### Table: densities of states near the Fermi level of crystals of space group P-6m2

Calculated densities of states near the Fermi level for 8 crystals of space group P-6m2 are tabulated here. Method: PBEsol, program: FLEUR. Unlike the other columns, the mean atomic mass needs no calculation: the formula fixes it.

| crystal | mean atomic mass (u) | DOS within 0.2 eV of the Fermi level (states/eV per atom) |
|---|---|---|
| Pd4SiGe | 87.73 | 0.47 |
| In2Ni3Ag | 85.60 | 0.59 |
| In2Ni3Cu | 78.21 | 0.50 |
| Ga5Cd | 76.84 | 0.35 |
| HfTiC2 | 62.59 | 0.13 |
| SrAlGe | 62.41 | 0.41 |
| MgGa5 | 62.15 | 0.40 |
| Al2CuAg | 56.34 | 0.25 |

Where the mean atomic mass is higher, the density of states near the Fermi level is higher in most cases. The comparison between Ga5Cd and SrAlGe breaks the pattern. The mean atomic mass is 76.84 u for Ga5Cd and 62.41 u for SrAlGe, but the density of states near the Fermi level of Ga5Cd, 0.35 states/eV per atom, is lower than the 0.41 states/eV per atom found for SrAlGe. A similar mean atomic mass does not ensure a similar density of states near the Fermi level: HfTiC2 and SrAlGe have 62.59 u and 62.41 u, yet 0.13 states/eV per atom and 0.41 states/eV per atom.